The table below gives defect formation energy and density of states near the Fermi level for 13 point defects in crystals that contain silicon, calculated with r2SCAN using GPAW 26.7.0.

```
crystal,crystal structure,defect,defect formation energy (eV),DOS within 0.4 eV of the Fermi level (states/eV per atom)
Si2GeC,R3m,"C vacancy, cell of 27 atoms",-0.7,0.161
Si3C,P-4m2,"Si vacancy (next to 4 Si), cell of 31 atoms",-0.4,0.070
TaMo2Si2C5,P3m1,"Li interstitial, cell of 41 atoms",0.1,0.446
ZrSi2,Cmcm,"Si vacancy (next to 2 Si and 6 Zr), cell of 29 atoms",1.0,0.240
Mo3Si,Pm-3n,"H interstitial, cell of 33 atoms",1.2,0.458
TaSiC2,P3m1,"C vacancy (next to 3 Si and 1 Ta), cell of 35 atoms",2.0,0.378
TaSi2,P6_222,"Ta vacancy, cell of 26 atoms",2.3,0.275
Co3NiSi8,Pm-3m,"Co vacancy, cell of 23 atoms",2.7,0.247
Cr3Si,Pm-3n,"Cr-on-Si antisite, cell of 32 atoms",2.7,0.722
W3MoSi7Ge,Pm,"Si vacancy (site 6 of 7), cell of 23 atoms",2.9,0.364
YRu2Si2,I4/mmm,"Ru interstitial, cell of 26 atoms",2.9,0.467
CoNiSi4,R-3m,"Si-on-Co antisite, cell of 24 atoms",3.9,0.236
Si5GeC4,Cm,"Si vacancy (site 3 of 5), cell of 29 atoms",4.6,0.200
```

In this table the defect formation energy and the density of states near the Fermi level show no clear relation.

Defect energies in this set are for neutral defects, with atoms exchanged with the pure elements.